**Calculated band gap and ionisation energy for films that contain sulfur**

Each of the 9 films that contain sulfur in the table was calculated with WC in Quantum ESPRESSO, and the columns give the band gap and ionisation energy that came out. Before these calculations, the structures had already been relaxed with r2SCAN.

```
crystal           crystal structure    film  band gap (eV)  ionisation energy (eV)
MgCdS2(11-20)                  P3m1   8.2 Å          2.425                     6.3
Cd2HgS3(11-20)                 P3m1   8.3 Å          1.232                     5.8
CdS(10-10)                NiAs type  13.2 Å          0.521                     5.8
PtS(101)                   P4_2/mmc   9.0 Å          0.297                     5.5
Cd2HgTe2S(010)                 Imm2   4.5 Å          1.423                     5.2
ZnS(10-10)                   P6_3mc  10.9 Å          0.935                     5.1
CdPb2S3(100)                   Immm   8.0 Å          1.279                     4.7
SnPb4TeS4(11-20)                R3m   4.2 Å          1.349                     4.6
Pb2SeS(100)                  Pmn2_1   8.6 Å          1.110                     4.6
```

In this table the ionisation energy and the band gap show no clear relation to each other. The band gap spans the range from 0.297 eV for PtS(101) to 2.425 eV for MgCdS2(11-20).